## Computed maximum zone-centre phonon frequency without LO shift, density and formation energy of crystals of space group Immm that contain molybdenum

We calculated the maximum zone-centre phonon frequency without LO shift, density and formation energy of 9 crystals of space group Immm that contain molybdenum with PET-MAD-S 1.6. The runs were done in UPET. The table below collects the results.

| crystal | max. phonon at Γ, no LO shift (cm⁻¹) | density (g/cm³) | formation energy (eV/atom) |
|---|---|---|---|
| WMo3 | 224.7 | 12.34 | 0.00 |
| NbMo3 | 223.9 | 9.72 | −0.06 |
| VMo3 | 249.6 | 9.33 | −0.11 |
| TiMo3 | 283.4 | 8.80 | −0.15 |
| AlMo3 | 359.6 | 8.45 | −0.15 |
| W3MoSi8 | 445.8 | 9.07 | −0.35 |
| WMo3Si8 | 432.4 | 7.25 | −0.43 |
| ZrMo4N5 | 627.4 | 8.50 | −0.57 |
| Nb4MoN5 | 560.8 | 8.33 | −0.96 |

Among these crystals, the density is highest for WMo3 (12.34 g/cm³). It is lowest for WMo3Si8 (7.25 g/cm³). A higher density usually goes with a higher formation energy in this set. Compare W3MoSi8 with AlMo3. The density is higher for W3MoSi8 (9.07 g/cm³ against 8.45 g/cm³). The formation energy is lower for W3MoSi8 (−0.35 eV/atom against −0.15 eV/atom). The density barely separates AlMo3 (8.45 g/cm³) from ZrMo4N5 (8.50 g/cm³). The formation energy does, with −0.15 eV/atom against −0.57 eV/atom.